This table gives calculated values of the maximum atomic spin moments for 11 crystals that contain platinum. The calculations used r2SCAN and were carried out in VASP. The atomic positions and cell shapes were taken from earlier relaxations carried out with LDA. The mean atomic mass requires no calculation of the crystal, since it is fixed by the chemical formula.

```
crystal     structure  max. spin moment of an atom (μB)  mean atomic mass (u)
MnFe2Ni8Pt       Pmmm                              3.57                 69.27
Fe3Ni4Pt       I4/mmm                              3.18                 74.67
Fe3Co4Pt       I4/mmm                              3.08                 74.79
Fe5Co3Pt2      P4/mmm                              3.05                 84.62
Fe4CoNiPt2        R3m                              3.14                 91.40
Co3Ni3Pt2        P4mm                              2.00                 92.88
Fe3Pd4Pt       I4/mmm                              3.39                 98.54
Ni2Pt          I4/mmm                              0.78                104.16
Ni2Pt            Cmcm                              0.82                104.16
TaMnAlPt        F-43m                              0.96                114.49
CoPtIr           P3m1                              2.05                148.74
```

The maximum atomic spin moment ranges from 0.78 μB for Ni2Pt (I4/mmm) to 3.57 μB for MnFe2Ni8Pt. Crystals with a higher mean atomic mass generally have a smaller maximum atomic spin moment, although the relation is not strict. A counterexample is provided by Fe3Pd4Pt and Fe3Co4Pt. With a mean atomic mass of 98.54 u, Fe3Pd4Pt exceeds the 74.79 u of Fe3Co4Pt in this respect, yet its maximum atomic spin moment is larger: 3.39 μB, as opposed to 3.08 μB for Fe3Co4Pt.